### Density and mean nearest-neighbour distance of crystals that contain tantalum

Using CP2K with PBEsol, we obtained the density and mean nearest-neighbour distance of 8 crystals that contain tantalum, listed in the table below. The mean atomic mass is not a result of the calculations. It follows directly from the formula.

```
crystal     structure  mean atomic mass (u)  density (g/cm³)  mean nearest-neighbour distance (Å)
K3TaO8          I-42m                  35.5            3.921                               1.8478
TaNbS8           P422                  53.0            4.789                               2.2743
TaSi4Ge4C          Cm                  59.6            5.134                               2.2121
LaScTa2Se8         Cm                  98.1            6.059                               2.5403
TaP2             C2/m                  81.0            8.581                               2.4520
TaRuN2            P-6                  77.5           11.903                               2.0315
TaMo        CsCl type                 138.4           13.989                               2.7741
TaPt           P4/nmm                 188.0           18.960                               2.6839
```

As the mean atomic mass grows, the mean nearest-neighbour distance tends to grow with it, though not in every case. TaRuN2 and TaNbS8 go against this tendency. TaRuN2 has the higher mean atomic mass (77.5 u against 53.0 u), yet its mean nearest-neighbour distance, 2.0315 Å, is smaller than that of TaNbS8, 2.2743 Å. The mean nearest-neighbour distance spans from 1.8478 Å for K3TaO8 to 2.7741 Å for TaMo.